Here we compare 13 crystals that contain sodium. We calculate their volume per atom and density with AM05, using VASP 6.6.1. The formula fixes the mean atomic mass, so no calculation enters it.

```
crystal,structure,volume per atom (Å³),density (g/cm³),mean atomic mass (u)
NaLiVBiO6,R3,12.524,5.12,38.6
Na2VBiO6,R3,13.084,5.10,40.2
BaNaTiBiO6,F-43m,13.274,6.42,51.3
K2NaScF6,P4/mmm,15.758,2.74,26.0
NaLiSO,P3m1,16.873,1.92,19.5
Na2Mg2CS,P4mm,18.126,2.12,23.1
NaCuCl2,P4/mmm,18.623,3.51,39.4
K2NaBiF6,P4/mmm,19.299,3.65,42.4
NaYCdN2,P-4m2,19.862,4.22,50.5
NaBiS2,P4/mmm,22.576,5.44,74.0
NaSnP,P6_3mc,25.436,3.76,57.6
Na5Li3,Im-3m,30.545,0.92,17.0
NaI,rock salt,34.162,3.64,74.9
```

The mean atomic mass and the density mostly go up together in this table. Compare NaI and NaLiVBiO6. The mean atomic mass of NaI is higher, 74.9 u against 38.6 u, but its density is lower: 3.64 g/cm³ against 5.12 g/cm³.

The volume per atom explains the result. For NaI it is 34.162 Å³, for NaLiVBiO6 only 12.524 Å³. Since density is the mean atomic mass divided by this volume, NaI ends up less dense even though its atoms weigh more. The density ranges from 0.92 g/cm³ for Na5Li3 to 6.42 g/cm³ for BaNaTiBiO6.